Below are 8 crystals of space group P2/m. For each, maximum zone-centre phonon frequency without LO shift, Fermi velocity and bulk modulus were computed with r2SCAN in the unnamed plane-wave code.

\begin{tabular}{lrrr}
\hline
crystal & max. phonon at Γ, no LO shift (cm⁻¹) & mean Fermi velocity (×10⁵ m/s) & bulk modulus (GPa) \\
\hline
TiMo3 & 276.05 & 4.74 & 227.0 \\
TiNbMo2 & 273.91 & 4.03 & 201.1 \\
ZrVMo2 & 268.80 & 4.05 & 183.2 \\
HfVMo2 & 266.59 & 4.04 & 192.2 \\
WMo3 & 264.64 & 7.69 & 283.7 \\
NbMo3 & 260.24 & 7.53 & 247.9 \\
NbWMo2 & 259.14 & 7.71 & 258.7 \\
TaNbMo2 & 239.53 & 6.13 & 230.0 \\
\hline
\end{tabular}

The bulk modulus ranges from 183.2 GPa for ZrVMo2 to 283.7 GPa for WMo3. Sort the rows by Fermi velocity, and the bulk modulus mostly rises along with it. One exception is ZrVMo2. Its Fermi velocity is higher than that of TiNbMo2, 4.05 ×10⁵ m/s against 4.03 ×10⁵ m/s. Yet its bulk modulus is lower, 183.2 GPa against 201.1 GPa.